## Crystals of space group Pmm2 compared by density and mean nearest-neighbour distance

We calculated the density and mean nearest-neighbour distance of 9 crystals of space group Pmm2 with PBEsol, running the calculations in VASP. The table gathers the results.

| crystal | density (g/cm³) | mean nearest-neighbour distance (Å) |
|---|---|---|
| Pt2WMo | 18.578 | 2.73 |
| AlGa3In2Sb6 | 5.396 | 2.69 |
| Ni3Au3Sn2 | 13.383 | 2.66 |
| Sr2Cu2SiGe | 4.986 | 2.66 |
| Fe5Ni4AgPt2 | 11.550 | 2.55 |
| K2Ga2TeSO2 | 3.734 | 2.23 |
| BaCaSn2O6 | 6.210 | 2.15 |
| Ca2ZrSnO6 | 4.692 | 2.09 |
| GeSiC2 | 4.491 | 1.77 |

A crystal with a larger mean nearest-neighbour distance will, more often than not, also have a higher density. AlGa3In2Sb6 and Fe5Ni4AgPt2 run against this tendency. AlGa3In2Sb6 has the larger mean nearest-neighbour distance of the two (2.69 Å and 2.55 Å), while its density is lower (5.396 g/cm³ and 11.550 g/cm³).

Compare AlGa3In2Sb6 and Ni3Au3Sn2. Their mean nearest-neighbour distance is almost identical (2.69 Å and 2.66 Å), while their density differs clearly (5.396 g/cm³ and 13.383 g/cm³). A mean density of 4.879 g/cm³ for the 3 crystals that contain oxygen stands against 9.731 g/cm³ for all the others. For density, the table runs from 3.734 g/cm³ for K2Ga2TeSO2 up to 18.578 g/cm³ for Pt2WMo.